Table of density of states near the Fermi level and distance to the site's neighbours for zinc-doped crystals

We look at 9 zinc-doped crystals in this table. The density of states near the Fermi level and distance to the site's neighbours were calculated with LDA, using CP2K 2026.2.

```
crystal     crystal structure                      defect  DOS within 0.4 eV of the Fermi level (states/eV per atom)  mean distance to neighbours (Å)
GaTe                 P6_3/mmc  Zn-doped, cell of 32 atoms                                                      0.095                            2.545
Al2Ni               CdI2 type  Zn-doped, cell of 27 atoms                                                      0.420                            2.486
NaAlSi                 P4/nmm  Zn-doped, cell of 24 atoms                                                      0.233                            2.549
AlGaBiAs                  R3m  Zn-doped, cell of 28 atoms                                                      0.111                            2.554
AlGaPN                   Pmm2  Zn-doped, cell of 32 atoms                                                      0.123                            2.190
Ga3Sb2As                 P3m1  Zn-doped, cell of 24 atoms                                                      0.135                            2.506
CoNi3Si8                 Pmmm  Zn-doped, cell of 24 atoms                                                      0.290                            2.433
AlBSb2                    R3m  Zn-doped, cell of 28 atoms                                                      0.143                            2.594
GaIn2SbAs2               P3m1  Zn-doped, cell of 24 atoms                                                      0.124                            2.486
```

Zn-doped AlBSb2 has the largest distance to the site's neighbours in the table, at 2.594 Å. Zn-doped AlGaPN has the smallest distance to the site's neighbours, at 2.190 Å. The density of states near the Fermi level and the distance to the site's neighbours do not follow each other in any clear way in this set.